**Table of shear modulus, Fermi velocity and bulk modulus for crystals of space group P4mm**

We calculate the shear modulus, Fermi velocity and bulk modulus of 20 crystals of space group P4mm with PBEsol, using VASP, and collect the results in the table below.

```
crystal   shear modulus (GPa)  mean Fermi velocity (×10⁵ m/s)  bulk modulus (GPa)
GaCoAgAu                   42                             4.8               146.5
CdCoNiGe                   58                             3.7               152.5
IrRuSiGe                   62                             5.0               241.9
NbAlNiRu                   66                             3.3               203.3
TiTaAlRu                   67                             2.5               160.1
Pt2SiGe                    70                             7.8               182.3
Ti2CuAu                    70                             3.9               154.8
TiTaCuRu                   74                             2.8               209.8
TiTaW2                     75                             4.4               221.3
MnFeNiPd                   77                             3.5               177.3
NbAlCoRu                   79                             2.9               216.9
NbAlCoCu                   85                             3.6               179.9
TaAlCoCu                   85                             3.6               187.6
NbCuPtRu                   86                             3.5               245.3
NiRuSi2                    87                             2.6               215.4
ZnIrRuSn                   87                             5.7               213.3
NbAlRhRu                   93                             4.1               229.2
TaNbW2                    104                             7.2               255.0
TiTaRe2                   112                             5.5               263.7
NbW2Mo                    123                             7.6               275.8
```

You can see a tendency for the bulk modulus to be higher where the shear modulus is higher. The tendency breaks for NbAlCoCu and IrRuSiGe. With 85 GPa against 62 GPa, the shear modulus of NbAlCoCu is higher, yet its bulk modulus (179.9 GPa) is lower than that of IrRuSiGe (241.9 GPa). The 3 crystals that contain tungsten have a mean bulk modulus of 250.7 GPa. The others average 198.8 GPa. These calculations do not tell us whether all of these crystals can be made. Some of them exist only on paper.